This table gives calculated values of the maximum atomic spin moment, formation energy and volume per atom for 10 crystals that contain manganese. The calculations used PBE+U as implemented in VASP 6.6.1. The column for mean atomic mass is derived from the formula rather than from the calculations.

\begin{tabular}{lrrrr}
\hline
crystal & mean atomic mass (u) & max. spin moment of an atom (μB) & formation energy (eV/atom) & volume per atom (Å³) \\
\hline
Li3MnCr2O6 (P-1) & 23 & 3.8 & -2.33 & 9.31 \\
Ba5Mn3O10 (I4/mmm) & 56 & 4.1 & -2.50 & 16.09 \\
Li2Mn3BiO8 (R-3m) & 37 & 3.9 & -1.91 & 12.03 \\
Mn4PbO8 (C2/m) & 43 & 4.3 & -1.72 & 13.13 \\
Mn3RhO6 (P2\_1/c) & 36 & 4.2 & -1.73 & 10.75 \\
Na4Mn3FeO8 (P2/m) & 28 & 4.3 & -1.97 & 11.18 \\
Li6MnO5 (I4mm) & 15 & 3.0 & -2.08 & 8.72 \\
Mn7CdO12 (Im-3) & 34 & 4.0 & -1.89 & 10.53 \\
Mn2Bi2O7 (C2/m) & 58 & 4.4 & -1.48 & 16.38 \\
Ba4TaMnO8 (Cmmm) & 65 & 3.9 & -3.10 & 16.21 \\
\hline
\end{tabular}

Among these crystals, the maximum atomic spin moment is largest for Mn2Bi2O7 and smallest for Li6MnO5, at 4.4 μB and 3.0 μB respectively. As a rule, the crystals with the larger maximum atomic spin moment are also those whose formation energy is higher. The trend does not hold everywhere. Compared with Li2Mn3BiO8, Ba5Mn3O10 has a larger maximum atomic spin moment (4.1 μB against 3.9 μB), but its formation energy is lower (-2.50 eV/atom against -1.91 eV/atom). Of the crystals listed, 3 contain lithium. Their mean maximum atomic spin moment is 3.6 μB, while that of the others is 4.2 μB.